### Results for crystals that contain indium: transverse speed of sound, maximum zone-centre phonon frequency without LO shift and bulk modulus

Using VASP at the PBE level, we calculated the transverse speed of sound, maximum zone-centre phonon frequency without LO shift and bulk modulus of 9 crystals that contain indium. The results are tabulated below. These results say nothing about whether every crystal listed can actually be made. Some are known only as calculated structures.

| crystal | transverse speed of sound (km/s) | max. phonon at Γ, no LO shift (cm⁻¹) | bulk modulus (GPa) |
|---|---|---|---|
| AlInO3 (P6_3/mmc) | 3.97 | 738.1 | 182.65 |
| AlInB2N4 (Pm) | 4.09 | 1144.3 | 177.02 |
| ScAl2InN4 (I-4) | 4.04 | 659.0 | 158.97 |
| Ga2InCuO4 (P-6m2) | 3.11 | 688.2 | 137.29 |
| GaInPt (half-Heusler) | 1.45 | 151.4 | 95.23 |
| GaIn3S6 (R3) | 2.20 | 324.5 | 72.81 |
| AlGa2InSb4 (Cm) | 2.24 | 301.3 | 42.96 |
| Ga2InSb3 (P6_3mc) | 2.08 | 198.8 | 41.03 |
| AlInHg (half-Heusler) | 0.72 | 139.8 | 40.64 |

The bulk modulus and the maximum zone-centre phonon frequency without LO shift broadly move together: crystals with a higher bulk modulus mostly show a higher maximum zone-centre phonon frequency without LO shift. GaInPt and AlGa2InSb4 go against this tendency. GaInPt has the higher bulk modulus (95.23 GPa against 42.96 GPa), yet its maximum zone-centre phonon frequency without LO shift is lower (151.4 cm⁻¹ against 301.3 cm⁻¹). AlInO3 tops the table for bulk modulus with 182.65 GPa, while AlInHg comes last with 40.64 GPa.